Listed below are the change in volume per atom and distance to the site's neighbours of 20 point defects in crystals that contain magnesium. All values were calculated at the HISS level, with the unnamed code used throughout.

| crystal | crystal structure | defect | change in volume (%) | mean distance to neighbours (Å) |
|---|---|---|---|---|
| MgAl2O4 | Cmcm | Co-doped, cell of 70 atoms | 0.52 | 1.974 |
| MgHgS2 | Cm | Cd-doped, cell of 32 atoms | 0.71 | 2.527 |
| BaMgAgGe2 | I-4m2 | Sn-doped, cell of 25 atoms | 1.84 | 2.833 |
| Mg2GeO4 | spinel | Cd-doped, cell of 56 atoms | 1.59 | 2.212 |
| Mg2C | antifluorite | Ge-doped, cell of 48 atoms | -0.47 | 2.146 |
| Mg2InPN4 | Pmn2_1 | Hg-doped, cell of 64 atoms | 0.60 | 2.306 |
| Mg3BN3 | P4/mmm | P-doped, cell of 56 atoms | 3.82 | 2.358 |
| MgSe | R3m | I-doped, cell of 24 atoms | 2.78 | 3.053 |
| MgCu2O3 | Pmmn | N-doped, cell of 48 atoms | 0.61 | 1.973 |
| Mg2InSbN4 | Pmn2_1 | Na-doped, cell of 64 atoms | 0.97 | 2.297 |
| MgMnCr4Se8 | F-43m | Ti-doped, cell of 28 atoms | 0.86 | 2.612 |
| Mg3Nb6O11 | P-3m1 | Ta-doped, cell of 40 atoms | 0.05 | 2.101 |
| MgSnAsP | I2_12_12_1 | Ge-doped, cell of 32 atoms | 0.52 | 2.658 |
| Mg2SiO4 | P-3m1 | Bi-doped, cell of 42 atoms | 3.74 | 2.065 |
| Mg2BiAsO6 | Cmcm | S-doped, cell of 40 atoms | 3.56 | 2.464 |
| La2MgGeO6 | R-3 | Sb-doped, cell of 70 atoms | 2.23 | 2.057 |
| MgHg3Te4 | I-42m | Cd-doped, cell of 32 atoms | 0.03 | 2.823 |
| MgIn7 | Fm-3m | Ca-doped, cell of 32 atoms | 0.94 | 3.363 |
| MgWO4 | P2/c | 12.5% Cu | 0.04 | 2.090 |
| Ba2MgGa7 | P-4m2 | Sn-doped, cell of 40 atoms | 0.48 | 2.765 |

Among the crystals listed, the change in volume per atom is largest for P-doped Mg3BN3, at 3.82 %, and smallest for Ge-doped Mg2C, at -0.47 %. Within this table, the change in volume per atom shows no recognisable trend with the distance to the site's neighbours. A pair with closely matching distances to the site's neighbours is formed by Ta-doped Mg3Nb6O11 (2.101 Å) and Bi-doped Mg2SiO4 (2.065 Å). Their changes in volume per atom are nevertheless clearly apart, at 0.05 % and 3.74 %.